The table holds 10 zinc vacancies. It lists their outward shift of the neighbours and defect formation energy. UPET was used to compute these with PET-OMat-S.

```
crystal	crystal structure	defect	mean outward shift of neighbours (Å)	defect formation energy (eV)
ZnHg2S3	P3m1	Zn vacancy, cell of 23 atoms	0.036	3.44
Zn2TeS	P3m1	Zn vacancy (next to 3 S and 1 Te), cell of 35 atoms	0.036	1.76
KZnP	P6_3/mmc	Zn vacancy, −1% biaxial strain in the (0001) plane, cell of 23 atoms	0.005	2.19
Zn4Te2SeS	Amm2	Zn vacancy (next to 2 S and 2 Te), cell of 31 atoms	0.001	2.11
ZnS	P6_3mc	Zn vacancy (site 1 of 2), +1.6% biaxial strain in the (0001) plane, cell of 31 atoms	-0.010	3.90
Ti2Zn	I4/mmm	Zn vacancy, cell of 26 atoms	-0.013	1.70
ZnNi	P4/mmm	Zn vacancy, +3% biaxial strain in the (001) plane, cell of 31 atoms	-0.035	1.96
ZnCdTeSe	Cm	Zn vacancy, +2.25% biaxial strain in the (11-20) plane, cell of 31 atoms	-0.094	2.44
ZnCd3Se2S2	Cm	Zn vacancy, cell of 31 atoms	-0.126	3.34
Zn2Cd2Te3Se	Pmm2	Zn vacancy, cell of 31 atoms	-0.146	2.19
```

No clear link between the outward shift of the neighbours and the defect formation energy appears in this table. 3 crystals contain cadmium. Their mean outward shift of the neighbours is −0.122 Å. The mean for the others is 0.003 Å.

All defects here carry no charge. The energies refer to exchange of atoms with the pure elements.